# Substitution energy and distance to the site's neighbours for antimony-doped crystals that contain selenium

Calculated substitution energy and distance to the site's neighbours for 17 antimony-doped crystals that contain selenium are given in the table. The calculations used PBEsol as implemented in VASP.

| crystal | crystal structure | defect | substitution energy (eV) | mean distance to neighbours (Å) |
|---|---|---|---|---|
| La2SeO2 | P-3m1 | Sb-doped, cell of 30 atoms | 3.543 | 3.2069 |
| MgSe | rock salt | Sb-doped, cell of 32 atoms | 3.362 | 2.8260 |
| Mg6SeS5 | P3m1 | Sb-doped, cell of 48 atoms | 3.361 | 2.7258 |
| Ca4Te3Se | Pm-3m | Sb-doped, cell of 32 atoms | 2.895 | 3.2219 |
| Zn4BeTe4Se | R3m | Sb-doped, cell of 30 atoms | 2.650 | 2.9933 |
| Zn2Cd3Se2S3 | Cm | Sb-doped, cell of 30 atoms | 2.584 | 2.6211 |
| Mg2Zn2Te3Se | Pm | Sb-doped, +2% biaxial strain in the (001) plane, cell of 32 atoms | 2.141 | 2.7170 |
| TaNb3Se8 | P2/m | Sb-doped, cell of 24 atoms | 2.062 | 2.7898 |
| Zn2TeSe | R3m | Sb-doped, cell of 28 atoms | 2.024 | 2.5677 |
| Cd4Te3Se | Pmm2 | Sb-doped, cell of 32 atoms | 1.836 | 2.7399 |
| Pb4Se3S | R-3m | Sb-doped, cell of 32 atoms | 1.791 | 3.0663 |
| Mg2HgSeS2 | P3m1 | Sb-doped, cell of 24 atoms | 1.561 | 2.7073 |
| ZnCu2SiSe4 | I-4 | Sb-doped, cell of 32 atoms | 1.456 | 2.6493 |
| Cd3Hg2Te3Se2 | R3m | Sb-doped, cell of 30 atoms | 1.450 | 2.7326 |
| FeSe2 | Pnnm | Sb-doped, cell of 24 atoms | 0.900 | 2.5004 |
| In2Fe2SeC | P4mm | Sb-doped, cell of 24 atoms | 0.545 | 2.5558 |
| Cu3AsSe4 | I-42m | Sb-doped, cell of 32 atoms | -0.203 | 2.6039 |

On the whole, the distance to the site's neighbours follows the substitution energy: where the substitution energy is higher, the distance to the site's neighbours is usually larger too. Compare Sb-doped Mg6SeS5 with Sb-doped Pb4Se3S. The substitution energy is 3.361 eV for Sb-doped Mg6SeS5 and 1.791 eV for Sb-doped Pb4Se3S, so it is higher for Sb-doped Mg6SeS5, yet the distance to the site's neighbours of Sb-doped Mg6SeS5, 2.7258 Å, is smaller than the 3.0663 Å of Sb-doped Pb4Se3S. At the upper end of the substitution energy values is Sb-doped La2SeO2 with 3.543 eV. At the lower end is Sb-doped Cu3AsSe4 with -0.203 eV. For the defects, which are neutral, the energies are referenced to the pure elements as the source and sink of atoms.